We calculated the volume per atom and lattice parameter c for 6 crystals of space group R3 with PBEsol+U in SIESTA 5.4.2, and the results are listed below. You do not need a calculation for the mean atomic mass: it comes straight from the formula.

```
crystal    mean atomic mass (u)  volume per atom (Å³)   c (Å)
Ca2TiSnO6                 34.27                 12.88  15.036
NiPbBi2O6                 77.98                 13.85  14.286
HfNiBi2O6                 75.11                 13.10  14.069
ScFeBi2O6                 61.48                 12.97  14.040
NiSnBi2O6                 69.14                 13.12  13.999
Ti2MnNiO6                 30.54                 10.50  13.743
```

As a general tendency, the volume per atom is larger where the mean atomic mass is higher. The trend is not followed by HfNiBi2O6 and NiSnBi2O6. The mean atomic mass of HfNiBi2O6 is higher (75.11 u, against 69.14 u for NiSnBi2O6), while the volume per atom of HfNiBi2O6, at 13.10 Å³, is smaller than the 13.12 Å³ of NiSnBi2O6. The largest volume per atom belongs to NiPbBi2O6 (13.85 Å³), and the smallest to Ti2MnNiO6 (10.50 Å³).